Point defects in crystals that contain titanium: change in volume per atom and distance to the site's neighbours

I ran PET-OMAD-S calculations in UPET 0.3.1 for 9 point defects in crystals that contain titanium. The table gives their change in volume per atom and distance to the site's neighbours.

| crystal | crystal structure | defect | change in volume (%) | mean distance to neighbours (Å) |
|---|---|---|---|---|
| TiMo3CN3 | P3m1 | 16.7% W | 0.41 | 2.0995 |
| TiTaNbC3 | P-3m1 | 16.7% Sc | 0.26 | 2.2371 |
| TiSnSe | P3m1 | P-doped, cell of 27 atoms | -1.23 | 2.4347 |
| Ti3Ga4Mo3 | Amm2 | 25% Si | -1.44 | 2.5448 |
| TiSiGe | F222 | 8.33% Nb | 0.28 | 2.7317 |
| TiTaAl4 | Amm2 | Cd-doped, cell of 36 atoms | 0.72 | 2.8357 |
| Ti3Au | Pm-3n | 25% Ag | 0.43 | 2.8386 |
| TiSe | Pnma | 12.5% Sn | 5.44 | 2.8515 |
| TiNbAlC | P-6m2 | In-doped, +0.5% biaxial strain in the (0001) plane, cell of 32 atoms | 0.49 | 2.9832 |

Crystals with a larger distance to the site's neighbours mostly have a larger change in volume per atom as well. It is a tendency, not a strict rule. Compare Ti3Ga4Mo3 with 25% Si with TiMo3CN3 with 16.7% W. Ti3Ga4Mo3 with 25% Si has the larger distance to the site's neighbours of the two, 2.5448 Å against 2.0995 Å. Its change in volume per atom is still smaller, -1.44 % against 0.41 %.

In-doped TiNbAlC has the largest distance to the site's neighbours in the table, at 2.9832 Å. TiMo3CN3 with 16.7% W has the smallest, at 2.0995 Å. The distance to the site's neighbours hardly differs between Ti3Au with 25% Ag and TiSe with 12.5% Sn (2.8386 Å and 2.8515 Å). The change in volume per atom does: 0.43 % for Ti3Au with 25% Ag, 5.44 % for TiSe with 12.5% Sn. The mean distance to the site's neighbours is 2.4399 Å for the 3 crystals that contain carbon. It is 2.7062 Å for all others.